# Films that contain indium: calculated ionisation energy and band gap

Calculated values of ionisation energy and band gap are reported here for 12 films that contain indium. They were obtained with GPAW at the PBEsol+D3 level. All calculations used structures that had been relaxed beforehand with PBEsol.

```
crystal	crystal structure	film	ionisation energy (eV)	band gap (eV)
AlGaInN3(001)	P2_1	9.8 Å	6.2	1.7
GaInO3(100)	C2/m	19.1 Å	6.8	1.6
AlInO3(10-10)	P6_3/mmc	8.5 Å	5.9	1.4
In3SbAsP(010)	Cm	8.7 Å	4.9	1.0
AlGaInAs3(010)	Imm2	8.2 Å	5.0	0.9
Al2InAsP2(11-20)	P3m1	10.0 Å	5.4	0.9
AlGa2In3As3P3(010)	Cm	18.3 Å	4.8	0.8
InSb(110)	–	9 Å, Sb at the surface	4.6	0.7
In2SeS(100)	Pmn2_1	6.0 Å	5.3	0.7
Ga2InP3(11-20)	P3m1	5.9 Å	5.4	0.4
In2BAs3(11-20)	P3m1	6.0 Å	4.5	0.3
In2SbAs(11-20)	R3m	6.7 Å	4.7	0.2
```

The ionisation energy ranges from 4.5 eV for In2BAs3(11-20) to 6.8 eV for GaInO3(100). In most cases, a crystal whose band gap is larger also has an ionisation energy that is higher.

The trend does not hold for In3SbAsP(010) and Ga2InP3(11-20). The band gap is larger for In3SbAsP(010) (1.0 eV) than for Ga2InP3(11-20) (0.4 eV), but the ionisation energy of In3SbAsP(010), 4.9 eV, is lower than the 5.4 eV of Ga2InP3(11-20). Taking the 6 entries that contain arsenic separately, we obtain a mean ionisation energy of 4.9 eV, against 5.7 eV for the rest of the table.